Each row gives density and Poisson's ratio for one of 14 crystals that contain germanium. The values come from PET-OMAD-S calculations in UPET 0.3.1.

\begin{tabular}{lrr}
\hline
crystal & density (g/cm³) & Poisson's ratio \\
\hline
Cs4GeSnICl11 (Cm) & 3.63 & 0.26 \\
GeSeS (I2\_12\_12\_1) & 4.09 & 0.21 \\
SiGe9 (R3m) & 5.04 & 0.25 \\
La3GeI5 (P-1) & 5.34 & 0.34 \\
Ge11Sn3 (R3m) & 5.43 & 0.28 \\
Si2Ge3Pb (Pmn2\_1) & 5.50 & 0.28 \\
W2SiGeO8 (Pmmm) & 8.22 & 0.28 \\
Ge2Pb2C (Cm) & 8.22 & 0.35 \\
SrCuAuGe2 (I-4m2) & 8.40 & 0.38 \\
TiPtSiGe (Pmn2\_1) & 9.07 & 0.34 \\
GePb3 (P2/m) & 10.32 & 0.40 \\
Pd8Ge4SnPb3 (Cm) & 10.85 & 0.36 \\
Ta2GeC (Immm) & 12.67 & 0.31 \\
Pt3Ge (Cu3Au type) & 18.26 & 0.38 \\
\hline
\end{tabular}

The highest Poisson's ratio is found for GePb3, with 0.40. The lowest is found for GeSeS, with 0.21. In most cases, the crystal with the higher density also has the higher Poisson's ratio. Ta2GeC and SrCuAuGe2 go against this tendency. Ta2GeC has the higher density of the two (12.67 g/cm³ against 8.40 g/cm³). Yet its Poisson's ratio is lower: 0.31 against 0.38. Another case is W2SiGeO8 compared with La3GeI5. W2SiGeO8 has the higher density of the two, 8.22 g/cm³, while La3GeI5 has 5.34 g/cm³. However, the Poisson's ratio of W2SiGeO8 is 0.28, which is lower than the value for La3GeI5, 0.34.